Computed product of resistivity and mean free path, density and Drude plasma energy for crystals that contain yttrium

Below: product of resistivity and mean free path, density and Drude plasma energy for 21 crystals that contain yttrium, as calculated with PBEsol in the unnamed code.

| crystal | resistivity × mean free path (×10⁻¹⁶ Ω m²) | density (g/cm³) | Drude plasma energy (eV) |
|---|---|---|---|
| YAl2Si2 (P-3m1) | 17.18 | 3.369 | 4.680 |
| YAl3 (Cu3Au type) | 14.05 | 3.749 | 5.811 |
| YSi2 (R-3m) | 15.53 | 3.937 | 4.379 |
| YB2 (I4/mmm) | 9.35 | 4.082 | 5.554 |
| Y3Mg2Zn (P-3m1) | 15.08 | 4.250 | 3.011 |
| Y3MgO (Pm-3m) | 17.81 | 4.671 | 3.409 |
| Y3ScO (Pm-3m) | 12.74 | 4.918 | 3.323 |
| Y3N2 (R-3m) | 18.36 | 5.434 | 2.981 |
| Y3ZnN (Pm-3m) | 20.92 | 5.486 | 2.695 |
| YNiC2 (Amm2) | 20.71 | 6.031 | 3.115 |
| YTiSn (P4/nmm) | 20.24 | 6.075 | 2.426 |
| YGa2 (P6/mmm) | 14.31 | 6.258 | 4.891 |
| La2Y2O (P4/mmm) | 11.64 | 6.359 | 4.199 |
| Y3Zn2Pd (P4/mmm) | 15.88 | 6.514 | 3.608 |
| YZrN2 (R-3m) | 11.67 | 6.726 | 6.207 |
| YRu2Si2 (I4/mmm) | 12.80 | 7.091 | 4.706 |
| YSn3 (Cu3Au type) | 9.00 | 7.374 | 7.504 |
| Y3Zn2Au (P4/mmm) | 15.28 | 7.497 | 3.431 |
| YAgSn (P6_3mc) | 64.26 | 7.617 | 2.051 |
| YOs2Si2 (I4/mmm) | 11.15 | 10.639 | 4.976 |
| YPt5 (P6/mmm) | 9.53 | 16.617 | 5.306 |

- Of the crystals in the table, YAgSn had the largest product of resistivity and mean free path (64.26 ×10⁻¹⁶ Ω m²) and YSn3 the smallest product of resistivity and mean free path (9.00 ×10⁻¹⁶ Ω m²).
- Crystals with a higher Drude plasma energy mostly had a smaller product of resistivity and mean free path.
- YAl2Si2 and Y3ScO were one exception. Although YAl2Si2 had the higher Drude plasma energy (4.680 eV, against 3.323 eV for Y3ScO), its product of resistivity and mean free path of 17.18 ×10⁻¹⁶ Ω m² was larger than the 12.74 ×10⁻¹⁶ Ω m² of Y3ScO.
- For YAl3 and La2Y2O the tendency did not hold either. The Drude plasma energy was 5.811 eV for YAl3 and 4.199 eV for La2Y2O, so the Drude plasma energy of YAl3 was higher. The product of resistivity and mean free path was 14.05 ×10⁻¹⁶ Ω m² for YAl3 and 11.64 ×10⁻¹⁶ Ω m² for La2Y2O, so the product of resistivity and mean free path of YAl3 was larger.
- The mean product of resistivity and mean free path was 31.17 ×10⁻¹⁶ Ω m² among the 3 crystals that contain tin and 14.67 ×10⁻¹⁶ Ω m² among the rest.